# A computational survey of maximum gap near the Fermi level and distance to the site's neighbours in point defects in crystals that contain phosphorus

The table lists the maximum gap near the Fermi level and distance to the site's neighbours of 11 point defects in crystals that contain phosphorus, calculated at the PBEsol level with Quantum ESPRESSO.

| crystal | crystal structure | defect | max. gap near the Fermi level (eV) | mean distance to neighbours (Å) |
|---|---|---|---|---|
| AlP | Imm2 | Se-doped, −1% biaxial strain in the (110) plane, cell of 32 atoms | 1.182 | 2.52 |
| AlGaAsP | P3m1 | Ge-doped, cell of 36 atoms | 0.790 | 2.42 |
| GaInP2 | R3m | Pb-doped, cell of 28 atoms | 0.478 | 2.64 |
| AlGa2As2P | I-4m2 | Si-doped, cell of 30 atoms | 1.196 | 2.38 |
| Al3Ga3InP7 | Cm | 16.7% Ge | 1.056 | 2.38 |
| P | – | 12.5% Sb, sheet | 1.529 | 2.54 |
| BaLiP | P-62m | 11.1% Se | 0.783 | 3.20 |
| Al2GaP3 | C222 | Sn-doped, cell of 24 atoms | 1.432 | 2.54 |
| Al2AsP | P3m1 | N-doped, cell of 48 atoms | 0.515 | 2.04 |
| AlBPN | P3m1 | Ge-doped, cell of 36 atoms | 1.080 | 1.94 |
| GaIn2P3 | P3m1 | Zn-doped, cell of 36 atoms | 0.508 | 2.41 |

For the crystals listed, the maximum gap near the Fermi level shows no evident dependence on the distance to the site's neighbours.